Below are calculated values of outward shift of the neighbours and maximum shift of a host atom for 9 selenium vacancies in crystals that contain selenium. The calculations used GFN1-xTB in tblite 0.8.0.

```
crystal     crystal structure                                                                  defect  mean outward shift of neighbours (Å)  max. shift of a host atom (Å)
NbSe2                       –                                     Se vacancy, sheet, cell of 35 atoms                                 0.413                          1.446
TiSe2                       –                                     Se vacancy, sheet, cell of 35 atoms                                 0.405                          0.406
PbSe                   I4/mmm     Se vacancy, +1% biaxial strain in the (001) plane, cell of 31 atoms                                −0.015                          0.175
WMoSe2S2                P-6m2  Se vacancy, −1.5% biaxial strain in the (0001) plane, cell of 23 atoms                                −0.102                          0.180
BeSe              zinc blende                                            Se vacancy, cell of 53 atoms                                −0.114                          0.114
MoSeS                  P6_3mc  Se vacancy, +1.5% biaxial strain in the (0001) plane, cell of 23 atoms                                −0.131                          0.206
TaMo3Se2S6               Imm2                                            Se vacancy, cell of 23 atoms                                −0.140                          0.202
W3MoSe8                 P-6m2                              Se vacancy (site 2 of 4), cell of 35 atoms                                −0.155                          0.193
Mo4TeSe7                 P3m1                              Se vacancy (site 3 of 7), cell of 35 atoms                                −0.209                          0.279
```

The outward shift of the neighbours and the maximum shift of a host atom show no clear relation in this table.